### Summary of volume per atom and density for crystals of four elements

The table below gives the calculated volume per atom and density of 12 crystals of four elements, obtained with PET-MAD-S 1.6+D3(BJ) in UPET 0.3.1. The mean atomic mass follows from the formula alone and needs no calculation.

| crystal | structure | mean atomic mass (u) | volume per atom (Å³) | density (g/cm³) |
|---|---|---|---|---|
| Mg2Cd3HgTe6 | C2 | 112.7 | 34.051 | 5.49 |
| Ba3Na3BiP2 | P-6 | 83.5 | 30.580 | 4.54 |
| CdHgTeS | R3m | 118.2 | 29.783 | 6.59 |
| ScSbTe2Se | R3m | 100.2 | 28.959 | 5.74 |
| NaGaTeS | R3m | 63.1 | 28.912 | 3.62 |
| SrSbSe2F | P4/nmm | 77.3 | 23.885 | 5.37 |
| ZnHgSeS | R3m | 94.3 | 23.876 | 6.56 |
| W2MoSi3Ge3 | C2 | 85.1 | 13.850 | 10.20 |
| Y6ScAlN8 | C2/m | 44.8 | 13.364 | 5.57 |
| W3MoS2O6 | Cm | 67.3 | 13.279 | 8.42 |
| Ba2ZnMoO6 | Fm-3m | 53.2 | 13.197 | 6.69 |
| Sc5Al2InN8 | Cmm2 | 31.6 | 10.647 | 4.93 |

Mg2Cd3HgTe6 has the largest volume per atom in the table (34.051 Å³), and Sc5Al2InN8 the smallest volume per atom (10.647 Å³). On the whole, the volume per atom is larger where the mean atomic mass is higher.

Not every pair fits. W2MoSi3Ge3 has a mean atomic mass of 85.1 u and NaGaTeS one of 63.1 u, yet the volume per atom of W2MoSi3Ge3 (13.850 Å³) is smaller than that of NaGaTeS (28.912 Å³). Although their mean atomic masses are close, at 83.5 u for Ba3Na3BiP2 and 85.1 u for W2MoSi3Ge3, the volumes per atom differ clearly: 30.580 Å³ against 13.850 Å³. The 4 crystals that contain tellurium have a mean volume per atom of 30.426 Å³, against 17.835 Å³ for the rest.

Whether each of these crystals can actually be made is not something these calculations show. Some exist only on paper.